This table holds calculated values, not measured ones: the surface energy and mean nearest-neighbour distance of 15 films with (100) faces, obtained with CHGNet 0.3.0 in the chgnet package.

| crystal | crystal structure | film | surface energy (J/m²) | mean nearest-neighbour distance (Å) |
|---|---|---|---|---|
| Ag3Sn(100) | Pmmn | 9.6 Å | 0.291 | 2.9357 |
| NiPt(100) | C2/m | 17.4 Å | 1.244 | 2.5686 |
| Li2VAlO4(100) | Pmmn | 10.1 Å | 0.395 | 1.8739 |
| TiVO4(100) | I-4m2 | 3.8 Å | 0.363 | 1.8550 |
| Zn2CdS3(100) | I-4m2 | 7.9 Å | 0.309 | 2.3454 |
| TiSi(100) | Pnma | 12.9 Å | 1.565 | 2.4538 |
| Ga2O3(100) | C2/m | 6.0 Å | 0.233 | 1.8802 |
| NaTaO3(100) | Cmcm | 3.6 Å | 0.422 | 1.9846 |
| Sr2CdPt2(100) | Immm | 9.1 Å | 0.524 | 2.8422 |
| Sc2GeTe4(100) | I-4m2 | 11.7 Å | 0.141 | 2.8127 |
| HfSnO4(100) | Cmmm | 6.8 Å | 0.743 | 2.0136 |
| GaAl3N4(100) | Pmn2_1 | 4.7 Å | 1.535 | 1.8428 |
| Rb2SiI5Br(100) | I4mm | 7.9 Å | 0.016 | 2.8593 |
| Al2BAsP2(100) | Imm2 | 9.2 Å | 0.378 | 2.1116 |
| Y3Ru(100) | Pnma | 7.2 Å | 0.715 | 2.8337 |

The largest mean nearest-neighbour distance in the table belongs to Ag3Sn(100), at 2.9357 Å, and the smallest to GaAl3N4(100), at 1.8428 Å. In this table I see no clear relation between the surface energy and the mean nearest-neighbour distance. The surface energy of TiSi(100) (1.565 J/m²) is close to that of GaAl3N4(100) (1.535 J/m²). Their mean nearest-neighbour distances, however, differ clearly, at 2.4538 Å and 1.8428 Å.